We calculated the formation energies of 8 crystals of space group P-4m2 that contain phosphorus with PBE, using Quantum ESPRESSO, and the results are collected in the table. The mean atomic mass comes straight from the formula and is not an outcome of the calculations.

| crystal | mean atomic mass (u) | formation energy (eV/atom) |
|---|---|---|
| AlBP2 | 25 | -0.27 |
| GaBP2 | 36 | -0.20 |
| InBP2 | 47 | 0.06 |
| Na2InCuP2 | 48 | -0.27 |
| GaIn2BP4 | 54 | -0.07 |
| Mg2PbP2 | 64 | -0.26 |
| Ba2PbP2 | 109 | -0.61 |
| In6Sb5P | 111 | -0.12 |

The formation energy spans from -0.61 eV/atom for Ba2PbP2 up to 0.06 eV/atom for InBP2. The formation energy and the mean atomic mass do not appear to be connected in any evident way here. Averaged over the 4 crystals that contain indium, the formation energy comes to -0.10 eV/atom. For the remaining crystals the mean is -0.34 eV/atom.